The table lists maximum zone-centre phonon frequency without LO shift and density for 11 crystals that contain silicon. We compute every value with PBEsol, running VASP.

```
crystal    structure  max. phonon at Γ, no LO shift (cm⁻¹)  density (g/cm³)
Si4SnC5         P3m1                                 915.3              4.2
SiGe2SnO8       Pmmm                                 882.3              5.9
SiGeAs2O          Cc                                 815.4              4.3
V4SiC3      P6_3/mmc                                 724.6              5.6
Si3Ge          P-6m2                                 491.9              3.2
CoIrSi2       P4/mmm                                 454.2             10.9
BaSi2      CdI2 type                                 415.9              4.4
Co3PdSi4          R3                                 411.4              7.2
MoSiGe          I4mm                                 361.1              7.7
ZrPtSi2       Pmn2_1                                 357.7              9.2
IrSi       CsCl type                                 191.8             13.8
```

Of all these crystals, Si3Ge shows the lowest density at 3.2 g/cm³, while IrSi reaches 13.8 g/cm³, the highest density here. When the density goes up, the maximum zone-centre phonon frequency without LO shift mostly goes down. SiGe2SnO8 breaks this: its density is 5.9 g/cm³ against 3.2 g/cm³ for Si3Ge, so it has the higher density, yet its maximum zone-centre phonon frequency without LO shift of 882.3 cm⁻¹ is higher than the 491.9 cm⁻¹ of Si3Ge.